# Comparison of mean nearest-neighbour distance, elastic constant C11 and elastic constant C33 across crystals that contain silver

Listed below are the mean nearest-neighbour distance, elastic constant C11 and elastic constant C33 of 18 crystals that contain silver. None of the values is taken from experiment: each was calculated with PET-OMat-S, with UPET used for the runs.

```
crystal      structure  mean nearest-neighbour distance (Å)  C11 (GPa)  C33 (GPa)
Ni3AgN           Pm-3m                               2.0679        290     289.58
InAg2BSe4          I-4                               2.3113         73      66.59
Ni3Ag2P           R-3m                               2.4232        198     299.50
TmCo3Ag2        P6/mmm                               2.6210        201     225.80
ZnCuAgSiTe4        I-4                               2.6235         63      63.75
CoAgSn          I4/mmm                               2.6507        124     128.57
Co2AgIr         P4/mmm                               2.6563        246     210.03
Li2Ag           P6/mmm                               2.6611         49      88.63
LiAl2AgTe4         I-4                               2.6885         47      44.29
In3AgAs2Te2      P-4m2                               2.7306         69      57.21
TiGa2Ag          I-4m2                               2.7471        110     117.31
CuAg2Sn           P3m1                               2.7731         84     122.49
SrAg4SbP           R3m                               2.7857        101      80.74
AgAu2Sb          P-6m2                               2.8035         89     141.43
Ag6Au7            R-3m                               2.8039        130     153.16
SrAg2Se2         P-3m1                               2.8387         79      76.49
Al3Ag           I4/mmm                               2.8824         96     117.66
InAg6Sn         P4/mmm                               3.0001         82      80.81
```

The highest elastic constant C11 in the table is found for Ni3AgN, at 290 GPa, and the lowest elastic constant C11 for LiAl2AgTe4, at 47 GPa. A tendency can be seen in the table: where the elastic constant C11 is higher, the elastic constant C33 is usually higher too. Exceptions do occur. For InAg2BSe4, an elastic constant C11 of 73 GPa is found together with an elastic constant C33 of 66.59 GPa, and for Li2Ag, an elastic constant C11 of 49 GPa together with an elastic constant C33 of 88.63 GPa. Thus InAg2BSe4 has the higher elastic constant C11, but its elastic constant C33 is lower. Averaged over the 3 crystals that contain cobalt, the elastic constant C11 comes to 190 GPa, against 104 GPa for the crystals that do not.